Table of shear modulus and elastic constant C11 for crystals of space group R3

I calculated the shear modulus and elastic constant C11 of 7 crystals of space group R3 with PBEsol in VASP, and the table below lists the results. The mean atomic mass is not a result of the calculations. It follows from the formula.

```
crystal	shear modulus (GPa)	mean atomic mass (u)	C11 (GPa)
LaSc2AlO6	88.7	35	329.5
LuScAlInO6	75.9	46	316.6
KLiTa2O6	26.6	50	187.9
Lu2ScAlO6	81.8	52	323.0
HfZn2SnO6	78.8	52	313.7
LuAlIn2O6	76.6	53	317.7
Co3IrSi3Ge	98.5	66	357.6
```

The shear modulus runs from 26.6 GPa for KLiTa2O6 up to 98.5 GPa for Co3IrSi3Ge. On the whole the shear modulus goes up with the elastic constant C11, with some exceptions. LuScAlInO6 and HfZn2SnO6 do not fit the trend: elastic constant C11 316.6 GPa against 313.7 GPa, yet shear modulus 75.9 GPa against 78.8 GPa, so the shear modulus of LuScAlInO6 is lower.